The table below gives the ionisation energy, band gap and electron affinity of 6 films that contain silver, calculated with PBE0@PBE in GPAW. Prior to these calculations, all structures had been relaxed using r2SCAN.

```
crystal        crystal structure    film  ionisation energy (eV)  band gap (eV)  electron affinity (eV)
BaAgAs(11-20)           P6_3/mmc   9.0 Å                   4.072          1.568                     2.5
TlAgSe(010)                 Pnma  11.5 Å                   5.617          2.220                     3.4
AgCl(001)              rock salt  11.1 Å                   7.140          3.363                     3.8
Ag3PS4(100)               Pmn2_1  15.1 Å                   6.737          3.455                     3.3
AgGaS2(110)                I-42d   4.1 Å                   7.525          4.406                     3.1
AgReO4(001)               I4_1/a   8.7 Å                   8.924          4.496                     4.4
```

The largest band gap in the table belongs to AgReO4(001) (4.496 eV). The smallest band gap belongs to BaAgAs(11-20) (1.568 eV). On balance, a larger band gap goes with a higher ionisation energy in this set. Ag3PS4(100) and AgCl(001) illustrate an exception: the band gap of Ag3PS4(100) (3.455 eV) is larger than that of AgCl(001) (3.363 eV), but the ionisation energy of Ag3PS4(100) (6.737 eV) is lower than that of AgCl(001) (7.140 eV).